## Calculated volume per atom, density and net spin moment per atom of crystals that contain selenium

The table below gives the volume per atom, density and net spin moment per atom of 15 crystals that contain selenium, which I calculated with PBEsol in the unnamed plane-wave code.

```
crystal,structure,volume per atom (Å³),density (g/cm³),net moment per atom (μB)
Ta4FeTe4Se4,F-43m,24.04,8.5,0.31
MnPb3Te2Se2,Pm,30.06,7.5,0.62
CeYAg2Se4,C2/m,23.43,6.7,0.12
Cr2TeSe,Amm2,19.27,6.7,0.00
MnPt2Se3,P-3m1,19.08,9.9,0.76
Ba2TiMnSe6,P-3m1,24.16,5.9,0.28
VAgSe2,R-3m,18.93,6.9,0.50
FeRh2Se4,P-1,17.00,8.1,0.00
VGaCu2Se4,I-4,21.32,5.5,0.25
CsErSe3S,Aem2,27.25,5.8,0.46
Cr2CoSe4,C2/m,17.19,6.6,0.99
NaCrSe2,R-3m,20.16,4.8,0.75
Nd2SeO2,P-3m1,18.39,7.2,1.20
Ba2CoCu2SeSO2,Cmmm,16.93,6.6,0.22
CrNiSe2,P-3m1,15.51,7.2,0.57
```

For these crystals, net spin moment per atom and density appear unrelated. Although the net spin moment per atom of MnPt2Se3 (0.76 μB) is close to that of NaCrSe2 (0.75 μB), their values of density, 9.9 g/cm³ and 4.8 g/cm³, are well separated.